Band gap and Debye temperature of crystals that contain gallium: calculated values

For 12 crystals that contain gallium I computed the band gap and Debye temperature with LDA in VASP. The table gives the results.

| crystal | structure | band gap (eV) | elastic Debye temperature (K) |
|---|---|---|---|
| GaBiO3 | R3c | 3.013 | 364 |
| GaN | zinc blende | 1.939 | 628 |
| YScGaInN4 | P2/m | 1.453 | 518 |
| YScGa2N4 | P2/m | 1.286 | 547 |
| Ga3AsP2 | I-4m2 | 1.277 | 403 |
| GaCuO2 | P6_3/mmc | 1.187 | 489 |
| GaIn2P3 | I-4m2 | 0.792 | 335 |
| AlGaIn2As4 | Pmm2 | 0.282 | 291 |
| GaInAg2Te4 | I-4 | 0.192 | 180 |
| AlGaIn2SbAs3 | Pmm2 | 0.168 | 273 |
| GaBi | zinc blende | 0.000 | 184 |
| AlGaIn2Sb2As2 | Pmm2 | 0.000 | 250 |

Of all entries, GaN shows the highest Debye temperature, at 628 K, while the lowest Debye temperature belongs to GaInAg2Te4, at 180 K. Most crystals with a higher Debye temperature also have a larger band gap.

This does not hold for YScGa2N4 and GaBiO3. With 547 K against 364 K, YScGa2N4 has the higher Debye temperature, yet its band gap is smaller: 1.286 eV against 3.013 eV. Split by whether they contain nitrogen, the crystals give mean Debye temperatures of 564 K (the 3 that do) and 308 K (the rest).